Density, formation energy and mean nearest-neighbour distance of crystals that contain indium

For 8 crystals that contain indium, the density, formation energy and mean nearest-neighbour distance given here were calculated with PBEsol, using VASP. The mean atomic mass in the table is not a result of the calculations but follows directly from the chemical formula.

| crystal | structure | mean atomic mass (u) | density (g/cm³) | formation energy (eV/atom) | mean nearest-neighbour distance (Å) |
|---|---|---|---|---|---|
| GaInCd3O6 | R3m | 56.2 | 6.49 | -1.2260 | 2.14 |
| InAgSO | R3m | 67.7 | 7.01 | -0.6078 | 2.42 |
| Ga3InSb2N2 | Cm | 74.4 | 6.29 | -0.0335 | 2.18 |
| In2CdSe4 | I-42m | 94.0 | 5.57 | -0.5338 | 2.61 |
| In8Sb4As3P | P3m1 | 103.8 | 5.56 | -0.0955 | 2.66 |
| In8CdNi | C222 | 109.0 | 7.60 | -0.0032 | 2.68 |
| In4Sb3As | Cmmm | 112.4 | 7.46 | 0.0830 | 3.08 |
| GaIn2Te3 | P-3m1 | 113.7 | 6.84 | -0.2636 | 3.01 |

In general, a higher formation energy goes together with a larger mean nearest-neighbour distance in this set, although the relation is not strict. One departure from this pattern concerns Ga3InSb2N2 and In2CdSe4. The formation energy of Ga3InSb2N2 is higher (-0.0335 eV/atom against -0.5338 eV/atom), while its mean nearest-neighbour distance is smaller (2.18 Å against 2.61 Å).

Of the crystals listed, 3 contain antimony. Their formation energy averages -0.0153 eV/atom, while the remaining crystals average -0.5269 eV/atom. The formation energy ranges from -1.2260 eV/atom for GaInCd3O6 to 0.0830 eV/atom for In4Sb3As.